## Table of density of states near the Fermi level, distance to the site's neighbours and change in volume per atom, point defects in crystals that contain sulfur

Calculation setup: r2SCAN, code unnamed. The table gives density of states near the Fermi level, distance to the site's neighbours and change in volume per atom for 10 point defects in crystals that contain sulfur.

```
crystal    crystal structure                                           defect  DOS within 0.4 eV of the Fermi level (states/eV per atom)  mean distance to neighbours (Å)  change in volume (%)
PaSO            half-Heusler                        N-doped, cell of 24 atoms                                                        1.3                             2.24                  -1.6
CoS                NiAs type                       Fe-doped, cell of 36 atoms                                                        0.6                             2.38                  -0.1
Ir3S8                    R-3                       As-doped, cell of 33 atoms                                                        0.2                             2.41                   0.0
GaCuS2                    Cm  25% Mg, −1% biaxial strain in the (10-10) plane                                                        0.2                             2.43                   4.6
TiS                  WC type                       Mo-doped, cell of 36 atoms                                                        0.4                             2.48                  -0.2
Cu2GeS3                 Imm2                       Te-doped, cell of 30 atoms                                                        0.1                             2.58                   2.7
ReMoTe2S2               Imm2                       In-doped, cell of 24 atoms                                                        0.4                             2.65                   6.5
Nb3S4                 P6_3/m                       Ti-doped, cell of 28 atoms                                                        0.4                             2.65                   0.3
BaMo6S8                  R-3                                         16.7% Bi                                                        0.4                             3.20                  12.2
La4Se3S                Pm-3m                        I-doped, cell of 32 atoms                                                        0.6                             3.27                   1.8
```

There is a positive tendency between distance to the site's neighbours and change in volume per atom. Where the distance to the site's neighbours is larger, the change in volume per atom is mostly larger too. Compare Ti-doped Nb3S4 with GaCuS2 with 25% Mg: distance to the site's neighbours 2.65 Å against 2.43 Å, so Ti-doped Nb3S4 has the larger distance to the site's neighbours. Its change in volume per atom, 0.3 %, is still smaller than the 4.6 % of GaCuS2 with 25% Mg. The largest distance to the site's neighbours in the table belongs to I-doped La4Se3S (3.27 Å), the smallest to N-doped PaSO (2.24 Å).